The table below lists the lattice parameter a and density of states near the Fermi level of 13 crystals of space group Pm-3n, calculated with LAK in VASP 6.6.1.

| crystal | a (Å) | DOS within 0.2 eV of the Fermi level (states/eV per atom) |
|---|---|---|
| Cr3Si | 4.519 | 0.660 |
| V3Ir | 4.798 | 0.446 |
| Re3Si | 4.864 | 0.837 |
| Mo3Si | 4.939 | 0.471 |
| Mo3Ge | 4.999 | 0.496 |
| GaMo3 | 5.012 | 0.464 |
| Ti3Ir | 5.048 | 1.186 |
| PtMo3 | 5.048 | 1.109 |
| Ta3Si | 5.163 | 0.993 |
| Mo3Sn | 5.166 | 0.595 |
| Ti3Sb | 5.260 | 1.601 |
| Nb3Ga | 5.265 | 1.415 |
| Zr3Sn | 5.727 | 1.334 |

On the whole, the density of states near the Fermi level follows the lattice parameter a: where the lattice parameter a is larger, the density of states near the Fermi level is usually higher too. This does not hold for GaMo3 and Cr3Si. Although the lattice parameter a of GaMo3 is larger (5.012 Å compared with 4.519 Å), its density of states near the Fermi level is lower (0.464 states/eV per atom compared with 0.660 states/eV per atom). With lattice parameters a of 5.012 Å and 5.048 Å, GaMo3 and Ti3Ir hardly differ in this respect, whereas their densities of states near the Fermi level of 0.464 states/eV per atom and 1.186 states/eV per atom do.